Density of states near the Fermi level and Fermi velocity in a set of crystals of three elements

The table below gives the density of states near the Fermi level and Fermi velocity of 12 crystals of three elements, calculated with revPBE in PySCF. The crystal structures were relaxed beforehand with PBEsol, a different method from the one used for the values here. The mean atomic mass listed here requires no calculation beyond averaging the atomic masses in the formula.

```
crystal     structure  DOS within 0.2 eV of the Fermi level (states/eV per atom)  mean Fermi velocity (×10⁵ m/s)  mean atomic mass (u)
WMoN2           P-3m1                                                        0.4                             7.4                  77.0
HfCoSi   half-Heusler                                                        1.3                             1.9                  88.5
ZnCuO2           P3m1                                                        0.6                             2.3                  40.2
CrMoN2          P-3m1                                                        0.6                             4.5                  44.0
CoMoSi   half-Heusler                                                        1.2                             1.9                  61.0
NbRuN2           Pmm2                                                        0.5                             3.5                  55.5
ZrMoN2          P-3m1                                                        0.3                             3.6                  53.8
CoSiGe   half-Heusler                                                        0.4                             6.5                  53.2
Y2NiIr        Heusler                                                        0.5                             5.9                 107.2
Lu2NiIr       Heusler                                                        0.5                             6.4                 150.2
HfMoN2          P-3m1                                                        0.3                             3.9                  75.6
Ti2NiIr       Heusler                                                        1.0                             3.1                  86.7
```

As a rule, though not without exceptions, the crystals with a higher Fermi velocity are those with a lower density of states near the Fermi level. One departure from the trend involves Lu2NiIr and ZrMoN2. The Fermi velocity is 6.4 ×10⁵ m/s for Lu2NiIr and 3.6 ×10⁵ m/s for ZrMoN2, whereas the density of states near the Fermi level is 0.5 states/eV per atom and 0.3 states/eV per atom respectively, so the density of states near the Fermi level of Lu2NiIr is higher despite its higher Fermi velocity. In the same way, although the Fermi velocity of CrMoN2 (4.5 ×10⁵ m/s) is higher than that of NbRuN2 (3.5 ×10⁵ m/s), the density of states near the Fermi level of CrMoN2 (0.6 states/eV per atom) is higher than that of NbRuN2 (0.5 states/eV per atom).